Lattice parameter a and band gap of crystals of space group Pa-3

These are calculated values, not measured ones: lattice parameter a and band gap for 13 crystals of space group Pa-3, computed with r2SCAN+rVV10 using VASP 6.6.1. The mean atomic mass is not a calculated result. It follows directly from the chemical formula.

| crystal | a (Å) | mean atomic mass (u) | band gap (eV) |
|---|---|---|---|
| ReTe2 | 6.51 | 147.1 | 0.00 |
| WS2 | 5.89 | 82.7 | 0.00 |
| PdS2 | 5.90 | 56.8 | 0.00 |
| HfS2 | 6.25 | 80.9 | 0.75 |
| N | 5.40 | 14.0 | 7.70 |
| CS2 | 6.77 | 25.4 | 3.38 |
| Se2C | 7.07 | 56.7 | 2.60 |
| TiSe2 | 6.29 | 68.6 | 0.00 |
| RuSe2 | 5.96 | 86.3 | 0.46 |
| PdSe2 | 6.21 | 88.1 | 0.00 |
| P | 6.52 | 31.0 | 1.70 |
| NiSe2 | 5.89 | 72.2 | 0.00 |
| InAs | 7.44 | 94.9 | 0.00 |

There is no clear trend between the band gap and the lattice parameter a here.